### Calculated maximum atomic spin moment and density of states near the Fermi level of crystals that contain nickel

Calculations with LDA in SIESTA yield the maximum atomic spin moment and density of states near the Fermi level of the 14 crystals that contain nickel in the table. Structural relaxation had been carried out separately, with PBE.

```
crystal             max. spin moment of an atom (μB)  DOS within 0.2 eV of the Fermi level (states/eV per atom)
CoNiB (Fmmm)                                    0.53                                                       0.86
Fe2Co2Ni3 (I4mm)                                2.52                                                       1.09
FeNi3Pd3Pt (P-4m2)                              3.17                                                       1.32
CoNiB (Ima2)                                    0.16                                                       1.05
Al2Ni3Pt3 (Pmmm)                                0.29                                                       0.91
Fe2CoNi3Pd2 (Pmm2)                              3.05                                                       0.79
Mn3CoNi4 (Cmmm)                                 3.19                                                       1.13
CoNiPt (Imm2)                                   1.79                                                       1.03
MnFe2CoNi2 (P2/m)                               3.14                                                       0.86
Co2NiCu4Pt (P4mm)                               1.63                                                       0.77
MnCoNi6 (P4/mmm)                                3.13                                                       1.32
FeCoNi2B2 (Fmm2)                                1.94                                                       0.98
Fe2CoNi (Cm)                                    2.54                                                       1.00
CoNi2Cu (Cmmm)                                  1.59                                                       1.35
```

No crystal in the table exceeds the density of states near the Fermi level of CoNi2Cu (1.35 states/eV per atom), and none falls below that of Co2NiCu4Pt (0.77 states/eV per atom). The values of density of states near the Fermi level and maximum atomic spin moment in the table appear unrelated.